We ran r2SCAN calculations in the unnamed code on 17 crystals that contain antimony, and the table shows the resulting mean nearest-neighbour distance and longitudinal speed of sound.

\begin{tabular}{lrr}
\hline
crystal & mean nearest-neighbour distance (Å) & longitudinal speed of sound (km/s) \\
\hline
BaSr3Sb2O (I4mm) & 2.9211 & 3.9 \\
NaLi2Lu3Rh3Sb3 (Imm2) & 2.8208 & 4.3 \\
AlInBSb3 (Imm2) & 2.5497 & 4.4 \\
Y4BiSb3 (Pm-3m) & 3.1178 & 4.3 \\
AlB2SbP2 (P3m1) & 2.1303 & 7.5 \\
AlGaBSb3 (Imm2) & 2.5057 & 4.8 \\
B4SbAsP2 (Cm) & 2.0057 & 8.3 \\
Ga2SbP (P-4m2) & 2.4675 & 5.0 \\
YCd4SbO4 (P4/mmm) & 2.3187 & 4.4 \\
In3SbP2 (I-4m2) & 2.6227 & 4.4 \\
Y3Sc2InSb6 (P3m1) & 3.0141 & 4.2 \\
Zn2Ge2Sb3P (C2) & 2.4676 & 4.5 \\
BaNa2CdSb2 (Pmc2\_1) & 3.1521 & 3.2 \\
InSb (zinc blende) & 2.8387 & 3.6 \\
MgSiSbAs (I2\_12\_12\_1) & 2.5007 & 4.8 \\
Zn2Ge2SbP3 (C2) & 2.3812 & 5.4 \\
NaLuRhSb (F-43m) & 2.9065 & 4.1 \\
\hline
\end{tabular}

As a rule of thumb for this table, a higher longitudinal speed of sound goes along with a smaller mean nearest-neighbour distance, though not in every case. The tendency does not hold for Y4BiSb3 and InSb. Although the longitudinal speed of sound of Y4BiSb3 is higher (4.3 km/s against 3.6 km/s), its mean nearest-neighbour distance is larger than that of InSb (3.1178 Å against 2.8387 Å). A further exception is found in AlGaBSb3 and YCd4SbO4, where AlGaBSb3 has the higher longitudinal speed of sound of the two (4.8 km/s versus 4.4 km/s) while its mean nearest-neighbour distance (2.5057 Å) is larger than that of YCd4SbO4 (2.3187 Å).